# Results for crystals of three elements: elastic constants C44

Calculations with PET-OMat-S in UPET were carried out for 6 crystals of three elements. The table gives the resulting elastic constants C44. The column for mean atomic mass is computed from the formula of each crystal and is independent of the method used.

<table>
<tr><th>crystal</th><th>structure</th><th>mean atomic mass (u)</th><th>C44 (GPa)</th></tr>
<tr><td>BaCd2As2</td><td>P-3m1</td><td>102</td><td>21.99</td></tr>
<tr><td>MgHg5S6</td><td>P3m1</td><td>102</td><td>14.89</td></tr>
<tr><td>NiCuMo</td><td>P3m1</td><td>73</td><td>65.94</td></tr>
<tr><td>MnCrP</td><td>P4/nmm</td><td>46</td><td>109.75</td></tr>
<tr><td>Si2PbN4</td><td>I-42d</td><td>46</td><td>119.98</td></tr>
<tr><td>NaLiS2</td><td>P6_3/mmc</td><td>24</td><td>2.44</td></tr>
</table>

No clear relation between the mean atomic mass and the elastic constant C44 can be seen in this table. At the two ends of the range in elastic constant C44 are NaLiS2, with 2.44 GPa, and Si2PbN4, with 119.98 GPa.